# Results for films that contain antimony: electron affinity and band gap

For 13 films that contain antimony, the electron affinity and band gap were calculated with r2SCAN+rVV10, using VASP. The results are collected in the following table. The atomic positions and cells had been relaxed with PBEsol before the present calculations were made.

```
crystal            crystal structure                     film  electron affinity (eV)  band gap (eV)
AlIn2Sb2As(11-20)               P3m1                    6.6 Å                     4.6           0.42
In5Sb2P3(110)                      –  10 Å, Sb at the surface                     4.0           0.46
Ga5Sb4As(010)                     Cm                    4.3 Å                     3.9           1.22
K3Sb(0001)                  P6_3/mmc                   21.4 Å                     1.7           0.76
ZnSnSb2(110)                   I-42d                    8.9 Å                     4.5           0.16
In2SbP(11-20)                   P3m1                    4.4 Å                     3.6           1.80
AlSb(110)                zinc blende                   17.4 Å                     4.2           0.83
InSb(110)                          –   9 Å, Sb at the surface                     3.8           0.94
GaInSbP(11-20)                  P3m1                    8.4 Å                     3.9           1.14
Al2SbP(11-20)                    R3m                   10.3 Å                     4.6           0.60
Ga5Sb2As3(110)                     –  10 Å, Sb at the surface                     4.1           0.53
CaMg2Sb2(0001)                 P-3m1                   22.4 Å                     2.6           1.39
In2SbAs(110)                       –   9 Å, As at the surface                     4.1           0.89
```

The 3 crystals that contain aluminium had a mean electron affinity of 4.5 eV, the others one of 3.6 eV. Where the band gap was larger, the electron affinity was mostly smaller.

An exception was found in Ga5Sb4As(010) and K3Sb(0001). Although the band gap was larger for Ga5Sb4As(010) (1.22 eV) than for K3Sb(0001) (0.76 eV), the electron affinity of Ga5Sb4As(010) was larger: 3.9 eV against 1.7 eV. Similarly, AlSb(110) showed a larger band gap than In5Sb2P3(110) (0.83 eV and 0.46 eV, respectively) and nevertheless an electron affinity that was larger (4.2 eV and 4.0 eV).